The surface energy, density of states near the Fermi level and work function of films with (001) faces

For 9 films with (001) faces, we calculated the surface energy, density of states near the Fermi level and work function with PBE, using SIESTA 5.4.2. The results are collected in the table that follows.

| crystal | crystal structure | film | surface energy (J/m²) | DOS within 0.2 eV of the Fermi level (states/eV per atom) | work function (eV) |
|---|---|---|---|---|---|
| BaSn(001) | Cmcm | 9.5 Å | 0.6 | 0.9 | 2.389 |
| Hf2Cu(001) | I4/mmm | 16.8 Å | 2.8 | 1.3 | 3.214 |
| TiSiGe(001) | C2/c | 4.4 Å | 1.6 | 0.7 | 3.626 |
| Mg2Ag5(001) | C2/m | 19.8 Å | 1.1 | 0.3 | 3.632 |
| HfTa2C3(001) | Immm | 14.4 Å | 3.7 | 0.3 | 3.912 |
| Al2Ga(001) | Immm | 17.4 Å | 1.0 | 0.5 | 4.000 |
| Ga(001) | Cmce | 4.6 Å | 0.6 | 0.5 | 4.083 |
| NiCu6(001) | C2/m | 7.6 Å | 2.0 | 0.4 | 4.269 |
| CoNi2Si6(001) | Immm | 17.1 Å | 1.4 | 0.2 | 4.649 |

There is a general tendency in the table for a higher density of states near the Fermi level to go along with a smaller work function. The tendency does not hold everywhere. Compared with Mg2Ag5(001), Ga(001) has a higher density of states near the Fermi level (0.5 states/eV per atom against 0.3 states/eV per atom) but a larger work function (4.083 eV against 3.632 eV). No crystal here exceeds Hf2Cu(001) in density of states near the Fermi level, which reaches 1.3 states/eV per atom, and none falls below CoNi2Si6(001), at 0.2 states/eV per atom.